# Carbon vacancies and their calculated maximum shift of a host atom, outward shift of the neighbours and defect formation energy

The following table contains maximum shift of a host atom, outward shift of the neighbours and defect formation energy for 10 carbon vacancies. The values were calculated with SevenNet 0.13.0 at the SevenNet-l3i5 level.

| crystal | crystal structure | defect | max. shift of a host atom (Å) | mean outward shift of neighbours (Å) | defect formation energy (eV) |
|---|---|---|---|---|---|
| Ti3AlC | Pm-3m | C vacancy, cell of 39 atoms | 0.035 | -0.01 | 1.9 |
| Si5Ge2C3 | C2 | C vacancy (site 1 of 2), cell of 29 atoms | 1.416 | -0.20 | 0.5 |
| Si4GeC | P3m1 | C vacancy, cell of 23 atoms | 1.467 | -1.47 | -1.0 |
| TiTaC2 | Pmm2 | C vacancy (next to 2 Ta and 4 Ti), cell of 31 atoms | 0.176 | 0.10 | -0.7 |
| SiC | P6_3mc | C vacancy (site 1 of 2), cell of 71 atoms | 0.074 | -0.07 | 2.2 |
| Zr4CN3 | Pm-3m | C vacancy, cell of 31 atoms | 0.019 | 0.02 | 1.2 |
| NbC | rock salt | C vacancy, cell of 53 atoms | 0.117 | 0.12 | 0.1 |
| Zr2W2C3 | R3m | C vacancy (site 1 of 3), cell of 27 atoms | 0.080 | 0.05 | 1.4 |
| Mg3TeC | Pm-3m | C vacancy, cell of 39 atoms | 0.047 | 0.05 | 0.8 |
| Ti3CN2 | Immm | C vacancy, cell of 29 atoms | 0.096 | 0.07 | 1.3 |

Where the defect formation energy is higher, the maximum shift of a host atom is, as a rule, smaller. Against this trend, the maximum shift of a host atom of the C vacancy in SiC (0.074 Å) is larger than that of the C vacancy in Zr4CN3 (0.019 Å), even though the defect formation energy of the C vacancy in SiC (2.2 eV) is higher than that of the C vacancy in Zr4CN3 (1.2 eV). A further exception is given by the C vacancy in Zr2W2C3 and the C vacancy in Mg3TeC. The defect formation energy of the C vacancy in Zr2W2C3 (1.4 eV) is higher than that of the C vacancy in Mg3TeC (0.8 eV), yet the maximum shift of a host atom of the C vacancy in Zr2W2C3 (0.080 Å) is larger than that of the C vacancy in Mg3TeC (0.047 Å). Of all entries, the defect formation energy is highest for the C vacancy in SiC (2.2 eV) and lowest for the C vacancy in Si4GeC (-1.0 eV).

For the defect energies, neutral defects and exchange of atoms with the pure elements are assumed.